The surface energy and mean nearest-neighbour distance shown for these 9 films that contain gallium are calculated values, obtained with MACE-MPA-0 in MACE.

| crystal | crystal structure | film | surface energy (J/m²) | mean nearest-neighbour distance (Å) |
|---|---|---|---|---|
| GaInAs2(11-20) | R3m | 4.2 Å | 0.4 | 2.49 |
| AlGaInAs3(100) | Imm2 | 8.3 Å | 0.5 | 2.50 |
| Ga3AlAs4(010) | Cm | 4.1 Å | 0.6 | 2.44 |
| GaBP2(11-20) | P3m1 | 3.5 Å | 0.4 | 1.99 |
| GaInO3(11-20) | R3c | 10.5 Å | 1.1 | 1.95 |
| ScGaO3(001) | Pnma | 10.0 Å | 1.4 | 1.99 |
| Ga3Co(100) | P4_2/mnm | 9.4 Å | 1.4 | 2.41 |
| GdMgGa(10-10) | P-62m | 6.3 Å | 1.2 | 2.86 |
| NbGaO4(100) | Cmmm | 6.5 Å | 1.0 | 1.87 |

As far as this table goes, mean nearest-neighbour distance and surface energy appear unrelated. The mean nearest-neighbour distance of Ga3AlAs4(010) is 2.44 Å, almost that of Ga3Co(100), 2.41 Å. Their surface energies, 0.6 J/m² and 1.4 J/m², are clearly apart.